# Computed maximum gap near the Fermi level, substitution energy and distance to the site's neighbours for a set of scandium-doped crystals

Here you find 8 scandium-doped crystals with their maximum gap near the Fermi level, substitution energy and distance to the site's neighbours, each calculated with PBEsol in GPAW.

```
crystal	crystal structure	defect	max. gap near the Fermi level (eV)	substitution energy (eV)	mean distance to neighbours (Å)
Zr3GeO8	I-42m	Sc-doped, cell of 24 atoms	4.111	2.736	2.2143
Ge3N4	Fd-3m	Sc-doped, cell of 28 atoms	1.576	-1.156	2.1189
CaPbS2	R-3m	Sc-doped, cell of 28 atoms	1.513	1.116	2.6144
Si4SnC5	P3m1	Sc-doped, cell of 40 atoms	1.151	-1.176	2.1144
TiSi3C4	P-4m2	Sc-doped, cell of 32 atoms	0.784	1.173	2.1481
Ti4Pt4SiGe3	Amm2	Sc-doped, cell of 24 atoms	0.765	-0.038	2.6176
ZrSe2	–	Sc-doped, sheet, cell of 36 atoms	0.735	0.584	2.7177
Sr2Ca2SiGe	Pmn2_1	Sc-doped, cell of 24 atoms	0.375	0.301	2.8299
```

In general, a larger maximum gap near the Fermi level goes with a smaller distance to the site's neighbours in this table. The tendency breaks for Sc-doped Zr3GeO8 and Sc-doped Si4SnC5. With 4.111 eV against 1.151 eV, the maximum gap near the Fermi level of Sc-doped Zr3GeO8 is larger, yet its distance to the site's neighbours (2.2143 Å) is larger than that of Sc-doped Si4SnC5 (2.1144 Å). The distance to the site's neighbours ranges from 2.1144 Å for Sc-doped Si4SnC5 up to 2.8299 Å for Sc-doped Sr2Ca2SiGe.

The defect energies assume neutral defects and atoms exchanged with the pure elements.